### Crystals of space group P6_3mc, calculated mean nearest-neighbour distance, density and density of states near the Fermi level

In the table, 8 crystals of space group P6_3mc are given with their mean nearest-neighbour distance, density and density of states near the Fermi level, which were obtained from rev-vdW-DF2 calculations in VASP.

| crystal | mean nearest-neighbour distance (Å) | density (g/cm³) | DOS within 0.2 eV of the Fermi level (states/eV per atom) |
|---|---|---|---|
| ReTeS | 2.5115 | 9.27 | 0.810 |
| WSeS | 2.4620 | 8.50 | 0.313 |
| MnTe2 | 2.6628 | 6.79 | 0.720 |
| NbTeSe | 2.6729 | 6.76 | 1.018 |
| VTe2 | 2.6950 | 6.74 | 0.661 |
| SnTe2 | 3.0297 | 6.59 | 0.585 |
| PbS2 | 2.7340 | 6.35 | 0.297 |
| GeS | 2.4760 | 3.89 | 0.071 |

In general, the density is higher where the density of states near the Fermi level is higher. NbTeSe and WSeS go against this. Although the density of states near the Fermi level of NbTeSe (1.018 states/eV per atom) is higher than that of WSeS (0.313 states/eV per atom), a lower density is obtained for NbTeSe: 6.76 g/cm³ against 8.50 g/cm³.

Averaged over the 5 crystals that contain tellurium, the density of states near the Fermi level is 0.759 states/eV per atom. For the remaining crystals, the average is 0.227 states/eV per atom. For NbTeSe, a density of states near the Fermi level of 1.018 states/eV per atom is calculated, which is the highest in the table. The lowest density of states near the Fermi level is that of GeS, 0.071 states/eV per atom.